Below are 14 films that contain antimony with their surface energy and band gap. We computed them with PBEsol, using VASP.

```
crystal,crystal structure,film,surface energy (J/m²),band gap (eV)
YAgSb2(100),P4/nmm,6.4 Å,1.061,0.000
AlIn2SbAs2(010),Imm2,6.5 Å,0.613,0.000
Al4GaSb3P2(11-20),R3m,4.2 Å,0.520,1.520
Ga4Sb2AsP(010),Cm,10.3 Å,0.595,0.597
In5SbAs4(11-20),R3m,6.6 Å,0.531,0.319
Al2GaSb3(100),Imm2,4.4 Å,0.519,1.279
Ga3Sb2P(010),Imm2,6.2 Å,0.636,0.000
Ga2InSb2P(010),Imm2,6.4 Å,0.619,0.000
NiCuSb2(10-10),P-3m1,10.5 Å,0.869,0.000
LaScSb(100),I4/mmm,4.5 Å,1.094,0.000
NbSb2(010),C2/m,5.4 Å,1.416,0.000
YbMg2Sb2(0001),P-3m1,14.8 Å,0.594,1.012
LaRu3SiSb(11-20),P-6m2,11.5 Å,1.651,0.000
ReSb4(010),P-1,6.5 Å,0.562,0.000
```

In most cases, the crystal with the larger band gap has the lower surface energy. Not all crystals follow this. Ga4Sb2AsP(010) has a larger band gap than ReSb4(010), 0.597 eV against 0.000 eV. Its surface energy, 0.595 J/m², is still higher than the 0.562 J/m² of ReSb4(010). The highest surface energy is found for LaRu3SiSb(11-20) (1.651 J/m²), the lowest surface energy for Al2GaSb3(100) (0.519 J/m²). The mean surface energy is 0.578 J/m² for the 5 crystals that contain gallium and 0.932 J/m² for the rest.